Calculated band gap, electron affinity and ionisation energy of films that contain tellurium

For 15 films that contain tellurium, I computed the band gap, electron affinity and ionisation energy with VASP at the HSE06 level, and the results are collected in the following table. I took the structures from an earlier relaxation with r2SCAN.

```
crystal            crystal structure    film  band gap (eV)  electron affinity (eV)  ionisation energy (eV)
B2Te5(100)                      I4/m  11.5 Å          1.217                   4.338                   5.555
Ge2Sb2Te5(010)                    Cm  12.0 Å          0.815                   3.967                   4.783
Sn2Te5(010)                     C2/m  10.7 Å          0.861                   3.924                   4.785
Sc2GeTe3Se(010)                 Imm2   8.7 Å          0.919                   3.882                   4.801
GeSn4Te4Se(11-20)                R3m   8.7 Å          1.061                   3.860                   4.921
HgCdTe2(11-20)                   R3m   7.0 Å          1.711                   3.816                   5.527
SnPbTeSe(100)                 P4/nmm   6.6 Å          0.692                   3.804                   4.496
GeSnSb2Te5(010)                   Cm   6.2 Å          1.145                   3.659                   4.804
GaHgSbTe(11-20)                  R3m   4.4 Å          1.840                   3.629                   5.470
Sn3TeSeS(11-20)                 P3m1   4.2 Å          1.655                   3.437                   5.092
Pb4Te2SeS(010)                  C2/m   8.8 Å          1.649                   3.432                   5.081
Cd2TeS(11-20)                    R3m   4.4 Å          2.931                   3.287                   6.218
Zn5TeS4(100)                   I-4m2   5.9 Å          2.290                   3.274                   5.565
CdPbTeSe(11-20)                  R3m   4.3 Å          2.395                   3.161                   5.556
Mg2Cd3Te5(11-20)                 R3m   4.6 Å          3.064                   3.062                   6.125
```

The table shows a general trend of higher ionisation energies in crystals with larger band gaps. GaHgSbTe(11-20) does not fit this tendency: its band gap is larger than that of B2Te5(100) (1.840 eV against 1.217 eV), yet its ionisation energy is lower (5.470 eV against 5.555 eV). The band gap ranges from 0.692 eV for SnPbTeSe(100) to 3.064 eV for Mg2Cd3Te5(11-20).